## Calculated Fermi velocity, density, lattice parameter a and density of states near the Fermi level for crystals of the CsCl type

We start from 14 crystals of the CsCl type. For each of them the table gives the Fermi velocity, density, lattice parameter a and density of states near the Fermi level, calculated at the PBE level with Quantum ESPRESSO.

| crystal | mean Fermi velocity (×10⁵ m/s) | density (g/cm³) | a (Å) | DOS within 0.2 eV of the Fermi level (states/eV per atom) |
|---|---|---|---|---|
| MgSc | 3.25 | 2.5 | 3.5981 | 1.23 |
| ScCu | 4.82 | 5.2 | 3.2548 | 0.70 |
| YZn | 3.05 | 5.6 | 3.5728 | 1.12 |
| ScCd | 3.29 | 5.9 | 3.5360 | 1.07 |
| MnSi | 3.92 | 6.3 | 2.7957 | 0.98 |
| SrTl | 7.57 | 7.0 | 4.1112 | 0.61 |
| LaAg | 4.49 | 7.3 | 3.8313 | 1.08 |
| VFe | 2.97 | 7.4 | 2.8818 | 1.24 |
| BaHg | 6.33 | 7.5 | 4.2057 | 0.73 |
| NiSn | 5.91 | 8.9 | 3.2085 | 0.60 |
| InNi | 7.42 | 9.2 | 3.1505 | 0.47 |
| InPd | 9.36 | 10.2 | 3.2999 | 0.38 |
| InAu | 11.38 | 12.1 | 3.4975 | 0.41 |
| MnPt | 6.27 | 13.7 | 3.1196 | 0.55 |

Compare the density of states near the Fermi level with the density: where the first is higher, the second is usually lower. A counterexample is found in VFe and ScCu: 1.24 states/eV per atom against 0.70 states/eV per atom in density of states near the Fermi level, so VFe has the higher density of states near the Fermi level, but 7.4 g/cm³ against 5.2 g/cm³ in density, so its density is higher. With a density of states near the Fermi level of 1.23 states/eV per atom and 1.24 states/eV per atom, MgSc and VFe are almost alike in this respect. Their density is not: 2.5 g/cm³ against 7.4 g/cm³.